## Computed bulk modulus, Young's modulus, mean nearest-neighbour distance and density of states near the Fermi level for crystals of two elements

The table below lists the bulk modulus, Young's modulus, mean nearest-neighbour distance and density of states near the Fermi level of 9 crystals of two elements, calculated with PBE in the unnamed plane-wave code.

| crystal | bulk modulus (GPa) | Young's modulus (GPa) | mean nearest-neighbour distance (Å) | DOS within 0.2 eV of the Fermi level (states/eV per atom) |
|---|---|---|---|---|
| AlRu (P2_13) | 189 | 205.58 | 2.47 | 0.79 |
| TiGe (P6_3/mmc) | 81 | 47.36 | 2.53 | 0.29 |
| NbP (NiAs type) | 172 | 170.62 | 2.54 | 0.66 |
| TaSi2 (P6_422) | 185 | 341.81 | 2.58 | 0.37 |
| PtRu5 (P-6m2) | 297 | 394.79 | 2.64 | 0.96 |
| ZrSi2 (Fddd) | 131 | 236.19 | 2.66 | 0.33 |
| Pt3Ru5 (Pmm2) | 285 | 309.06 | 2.69 | 1.20 |
| SnP (rock salt) | 74 | 97.68 | 2.80 | 0.33 |
| ScPd3 (Cu3Au type) | 145 | 161.65 | 2.83 | 0.64 |

In general, a higher density of states near the Fermi level goes with a higher bulk modulus, although the trend is not strict. One counterexample is NbP, whose density of states near the Fermi level of 0.66 states/eV per atom is higher than that of TaSi2 (0.37 states/eV per atom). Its bulk modulus of 172 GPa is nevertheless lower than the 185 GPa found for TaSi2. Splitting the table by whether the crystals contain ruthenium gives a mean density of states near the Fermi level of 0.98 states/eV per atom for those 3 and 0.44 states/eV per atom for the rest. The density of states near the Fermi level ranges from 0.29 states/eV per atom for TiGe to 1.20 states/eV per atom for Pt3Ru5.